**Net spin moment per atom and lattice parameter a of crystals of space group I-43d that contain antimony**

These 7 crystals of space group I-43d that contain antimony are listed with their net spin moment per atom and lattice parameter a, which we calculated with PBE in VASP. Unlike the other columns, the mean atomic mass is fixed by the formula rather than calculated.

| crystal | mean atomic mass (u) | net moment per atom (μB) | a (Å) |
|---|---|---|---|
| Hf3Ni3Sb4 | 119.86 | 0.0 | 9.08 |
| Hf3Co3Sb4 | 119.93 | 0.0 | 9.10 |
| Zr3Ni3Sb4 | 93.68 | 0.0 | 9.12 |
| Lu3Co3Sb4 | 118.87 | 0.0 | 9.38 |
| Y3Ni3Sb4 | 92.98 | 0.0 | 9.49 |
| La3Co3Sb4 | 108.06 | 0.4 | 9.78 |
| Lu3V3Sb4 | 116.48 | 1.1 | 10.01 |

- The largest lattice parameter a belongs to Lu3V3Sb4, at 10.01 Å, and the smallest lattice parameter a to Hf3Ni3Sb4, at 9.08 Å.
- As the net spin moment per atom goes up, the lattice parameter a mostly goes up with it.
- Split the table: the 3 crystals that contain nickel average 9.23 Å in lattice parameter a, the remaining ones 9.57 Å.